**Surface energy and mean nearest-neighbour distance for films with (010) faces that contain oxygen**

Below you will find 7 films with (010) faces that contain oxygen. Their surface energy and mean nearest-neighbour distance were computed with SevenNet-0 in SevenNet.

```
crystal         crystal structure    film  surface energy (J/m²)  mean nearest-neighbour distance (Å)
TiTaO4(010)                  Cmmm  13.6 Å                  0.558                               1.9771
AlInCu2O4(010)               C2/m   6.1 Å                  0.666                               1.8721
ScAl2InO6(010)             P2_1/c   5.1 Å                  0.896                               1.7970
GeSnO4(010)                  Cmmm  13.1 Å                  0.919                               1.9557
MgZn3O4(010)                   Cm   6.6 Å                  0.998                               1.9277
LaYO3(010)                   C2/m   5.7 Å                  1.138                               2.2537
NaLiAl2O4(010)               C2/m   7.1 Å                  1.553                               1.9248
```

NaLiAl2O4(010) comes out on top in surface energy, at 1.553 J/m², while TiTaO4(010) sits at the bottom with 0.558 J/m². Knowing the surface energy of one of these crystals tells you little about its mean nearest-neighbour distance.